Calculations with HSE06 in the unnamed plane-wave code were carried out for 12 crystals that contain scandium. The table gives the resulting mean nearest-neighbour distance, minimum direct gap and formation energy.

```
crystal     structure  mean nearest-neighbour distance (Å)  minimum direct gap (eV)  formation energy (eV/atom)
Ba2Sc3GaO8         P3                                 2.01                    4.916                     -3.0269
ScCrO3            R3c                                 1.99                    4.623                     -3.0255
ScTaPb2O6      P2_1/c                                 2.12                    3.640                     -2.4148
ScTaPb2O6        I4/m                                 2.13                    3.481                     -2.4117
Sc2Al2InN5       C2/m                                 2.09                    3.239                     -1.1928
ScZrTaO6       P4_2nm                                 2.01                    5.118                     -3.4015
Y3Sc2InN6        C2/m                                 2.29                    1.702                     -1.5103
YScCO          P6_3mc                                 2.16                    2.163                     -1.9593
ScTaO4           P2/c                                 1.95                    5.837                     -3.3493
ScInO3         Pmn2_1                                 2.14                    4.098                     -2.4575
Ba2ScAl3O8         P3                                 1.92                    5.435                     -3.1854
ScInS2       P6_3/mmc                                 2.73                    2.204                     -1.4740
```

- ScTaO4 shows the largest minimum direct gap, 5.837 eV, whereas Y3Sc2InN6 shows the smallest, 1.702 eV.
- On the whole, the formation energy is lower where the minimum direct gap is larger, though the tendency is not strict.
- Comparing Sc2Al2InN5 with Y3Sc2InN6 gives a counterexample. The minimum direct gap is larger for Sc2Al2InN5 (3.239 eV against 1.702 eV), while the formation energy is higher (-1.1928 eV/atom against -1.5103 eV/atom).
- The mean minimum direct gap is 4.368 eV among the 9 crystals that contain oxygen and 2.382 eV among those that do not.